### Calculated minimum direct gaps for crystals that contain tin

The table below covers 6 crystals that contain tin. The minimum direct gaps in it were calculated with r2SCAN+rVV10, using the unnamed code. Before these calculations, the crystal structures had already been relaxed with PBE+D3(BJ). Unlike the other values, the mean atomic mass doesn't come from a calculation. The formula fixes it.

```
crystal,minimum direct gap (eV),mean atomic mass (u)
TiPtSnSe6 (Cm),0.4,92.8
Sn2PbO3 (P2_1/m),2.2,82.1
SnSeS (C2/m),1.2,76.6
Sn4Se3S5 (Cm),0.9,72.7
GeSnSe2S2 (Pm),0.6,68.9
MgSn5O6 (Cm),1.5,59.5
```

The minimum direct gap spans from 0.4 eV for TiPtSnSe6 up to 2.2 eV for Sn2PbO3. Minimum direct gap and mean atomic mass don't seem to be connected in any clear way for these crystals.